Listed below are 13 crystals of space group P2_1 with their Young's modulus, longitudinal speed of sound and mean nearest-neighbour distance. All values were calculated with MACE-MPA-0, using MACE.

| crystal | Young's modulus (GPa) | longitudinal speed of sound (km/s) | mean nearest-neighbour distance (Å) |
|---|---|---|---|
| TiNbNO3 | 190 | 7.075 | 1.982 |
| SiGeS4 | 36 | 4.159 | 2.166 |
| ZrNbNO3 | 213 | 7.041 | 2.036 |
| SiAsPO7 | 206 | 7.955 | 1.625 |
| Ni4Si3Ge | 182 | 6.190 | 2.299 |
| NbAlO4 | 213 | 7.766 | 1.927 |
| Hf2TeSO2 | 99 | 4.245 | 2.285 |
| GaFe2P | 190 | 5.645 | 2.234 |
| Ni2SiGe | 122 | 5.373 | 2.383 |
| Ru2SiGe | 247 | 5.742 | 2.431 |
| Fe2BSb | 91 | 4.575 | 2.166 |
| HfNbNO3 | 207 | 5.906 | 2.026 |
| LuNbO4 | 209 | 6.114 | 2.044 |

On the whole, the mean nearest-neighbour distance is smaller where the longitudinal speed of sound is higher. Ru2SiGe goes against this. Its longitudinal speed of sound is higher than that of SiGeS4 (5.742 km/s against 4.159 km/s), yet its mean nearest-neighbour distance is larger (2.431 Å against 2.166 Å). The same holds for Ni4Si3Ge compared with Fe2BSb. The longitudinal speed of sound of Ni4Si3Ge, 6.190 km/s, is higher than the 4.575 km/s of Fe2BSb, yet its mean nearest-neighbour distance, 2.299 Å, is larger than 2.166 Å. Among the crystals, the 7 that contain oxygen average 6.586 km/s in longitudinal speed of sound. The others average 5.281 km/s. Along TiNbNO3 7.075 km/s, ZrNbNO3 7.041 km/s, HfNbNO3 5.906 km/s only one element changes, moving down its group. Each step lowers the longitudinal speed of sound. At the top of the range in longitudinal speed of sound stands SiAsPO7, with 7.955 km/s. At the bottom stands SiGeS4, with 4.159 km/s.